Films with (111) faces: calculated density of states near the Fermi level and maximum atomic spin moment

We calculated the density of states near the Fermi level and maximum atomic spin moment of 9 films with (111) faces with LDA, using GPAW 26.7.0, and the results are collected in the following table. The crystal structures had previously been relaxed with PBEsol.

```
crystal        crystal structure                     film  DOS within 0.2 eV of the Fermi level (states/eV per atom)  max. spin moment of an atom (μB)
Mo3S2O4(111)                   –    8 Å, S at the surface                                                       0.72                               1.4
Co(111)                      fcc                   18.0 Å                                                       1.11                               1.7
Mo3Se2O4(111)                  –   8 Å, Se at the surface                                                       0.60                               1.4
MnBe3(111)            Cu3Au type                    5.6 Å                                                       0.74                               0.0
Ni(111)                      fcc                   12.0 Å                                                       1.80                               0.7
VCo2Si3(111)                   –   12 Å, V at the surface                                                       0.45                               0.0
Ni2Pd3(111)                    –  11 Å, Ni at the surface                                                       2.02                               0.9
FeCo3(111)            Cu3Au type                    6.0 Å                                                       1.11                               2.5
Co2Pd3(111)                    –  11 Å, Co at the surface                                                       1.27                               2.0
```

A comparison of the density of states near the Fermi level with the maximum atomic spin moment reveals no clear trend for the crystals listed.